## Gap between filled and empty levels and defect formation energy in point defects in crystals that contain boron

Calculations with PBE, performed in Quantum ESPRESSO, provide the gap between filled and empty levels and defect formation energy of 8 point defects in crystals that contain boron, which are shown in the table.

```json
[
  {"crystal": "Al6GaBP8", "crystal structure": "P-42m", "defect": "P vacancy (next to 3 Al and 1 Ga), cell of 31 atoms", "gap between filled and empty levels (eV)": 0.00, "defect formation energy (eV)": 3.590},
  {"crystal": "RbBe2BO3F2", "crystal structure": "R32", "defect": "B vacancy, cell of 35 atoms", "gap between filled and empty levels (eV)": 0.00, "defect formation energy (eV)": 11.428},
  {"crystal": "Al2GaBN4", "crystal structure": "Fmm2", "defect": "Ga-on-Al antisite (site 1 of 2), cell of 32 atoms", "gap between filled and empty levels (eV)": 2.91, "defect formation energy (eV)": 1.831},
  {"crystal": "B4P3N", "crystal structure": "Pmm2", "defect": "Li interstitial, cell of 33 atoms", "gap between filled and empty levels (eV)": 0.00, "defect formation energy (eV)": 2.243},
  {"crystal": "AlB4P5", "crystal structure": "Cm", "defect": "B vacancy (site 2 of 4), cell of 29 atoms", "gap between filled and empty levels (eV)": 0.00, "defect formation energy (eV)": 2.886},
  {"crystal": "LiBC", "crystal structure": "P6_3/mmc", "defect": "O interstitial, cell of 55 atoms", "gap between filled and empty levels (eV)": 0.82, "defect formation energy (eV)": -0.143},
  {"crystal": "B2PN", "crystal structure": "P3m1", "defect": "P-on-B antisite (3-fold site), cell of 36 atoms", "gap between filled and empty levels (eV)": 0.09, "defect formation energy (eV)": 2.652},
  {"crystal": "AlGaB4N6", "crystal structure": "P3m1", "defect": "Al-on-Ga antisite, cell of 48 atoms", "gap between filled and empty levels (eV)": 3.39, "defect formation energy (eV)": -2.212}
]
```

As a rule, though not without exceptions, the crystals whose gap between filled and empty levels is larger are those whose defect formation energy is lower. The comparison of the Ga-on-Al antisite in Al2GaBN4 with the O interstitial in LiBC runs against this pattern. Although the Ga-on-Al antisite in Al2GaBN4 has a larger gap between filled and empty levels (2.91 eV versus 0.82 eV), its defect formation energy of 1.831 eV is higher than that of the O interstitial in LiBC (-0.143 eV). If the table is divided into the 3 crystals that contain gallium and the others, the mean gap between filled and empty levels of the two groups is 2.10 eV and 0.18 eV respectively. The defects are neutral, and their energies refer to atoms exchanged with the pure elements.